# Change in volume per atom and maximum gap near the Fermi level of point defects in crystals that contain silicon

This memo reports change in volume per atom and maximum gap near the Fermi level for 12 point defects in crystals that contain silicon. All values come from HSE06 calculations in the unnamed code.

```
crystal     crystal structure                      defect  change in volume (%)  max. gap near the Fermi level (eV)
Si                       Cmcm   S-doped, cell of 60 atoms                  0.06                                 0.5
BaSi2                    Pnma                     3.12% F                 -0.48                                 0.8
Cu2HgSiTe4              I-42m  Ag-doped, cell of 40 atoms                 -0.65                                 0.9
CdSiP2                  I-42d  Pd-doped, cell of 40 atoms                 -1.54                                 1.0
SiC                    P6_3mc                    3.12% In                  1.55                                 1.8
Si3N4                  P6_3/m                    4.17% Nb                  1.76                                 2.0
HfSiO4               I4_1/amd  Rh-doped, cell of 48 atoms                 -0.31                                 2.5
ZrSiO4               I4_1/amd  Sb-doped, cell of 48 atoms                  0.50                                 2.7
Si2N2O                 Cmc2_1                    12.5% Ru                  3.40                                 2.8
Y2Si2O7                P2_1/m  Bi-doped, cell of 44 atoms                  2.06                                 3.4
MgSiN2                 Pna2_1  Mn-doped, cell of 32 atoms                  0.38                                 4.6
SiO2                   P3_221  Se-doped, cell of 27 atoms                  6.44                                 5.5
```

At 6.44 %, the change in volume per atom of Se-doped SiO2 is the largest in the set. Pd-doped CdSiP2 has the smallest, -1.54 %. A larger change in volume per atom usually goes with a larger maximum gap near the Fermi level in this set. One exception is S-doped Si compared with Pd-doped CdSiP2. Its change in volume per atom is larger (0.06 % against -1.54 %), while its maximum gap near the Fermi level is smaller (0.5 eV against 1.0 eV). Splitting the table, the 5 crystals that contain oxygen give a mean change in volume per atom of 2.42 %, the remaining ones 0.15 %.